# Maximum zone-centre phonon frequency without LO shift, minimum direct gap and mean nearest-neighbour distance in crystals that contain iodine

For 11 crystals that contain iodine, the table gives the maximum zone-centre phonon frequency without LO shift, minimum direct gap and mean nearest-neighbour distance as calculated with PBEsol in VASP 6.6.1.

```
crystal            structure  max. phonon at Γ, no LO shift (cm⁻¹)  minimum direct gap (eV)  mean nearest-neighbour distance (Å)
KI                 CsCl type                                 75.32                    3.676                                3.665
KTlI2                  P-3m1                                114.45                    2.789                                3.479
TlPbI3      cubic perovskite                                101.30                    1.078                                3.340
BaSrAsI                  R3m                                146.13                    1.256                                3.225
La2I3Br3                 P-6                                144.66                    2.604                                3.164
Ca2AsI                  R-3m                                230.26                    1.682                                3.004
SrCaPI                  Pmm2                                297.36                    1.094                                2.862
Sr2IN                   R-3m                                351.08                    1.839                                2.833
LiI                     Cmcm                                250.45                    4.174                                2.796
SrAg4Se2I2            P4/mmm                                197.98                    0.905                                2.741
Sr2BIN2                 R-3m                               1716.66                    2.958                                2.086
```

Of all entries, KI shows the largest mean nearest-neighbour distance (3.665 Å), while Sr2BIN2 shows the smallest mean nearest-neighbour distance (2.086 Å). The mean nearest-neighbour distance and the maximum zone-centre phonon frequency without LO shift mostly move in opposite directions in this table. SrCaPI and SrAg4Se2I2 break the tendency. The mean nearest-neighbour distance is larger for SrCaPI (2.862 Å, against 2.741 Å), while the maximum zone-centre phonon frequency without LO shift is higher for SrCaPI (297.36 cm⁻¹, against 197.98 cm⁻¹).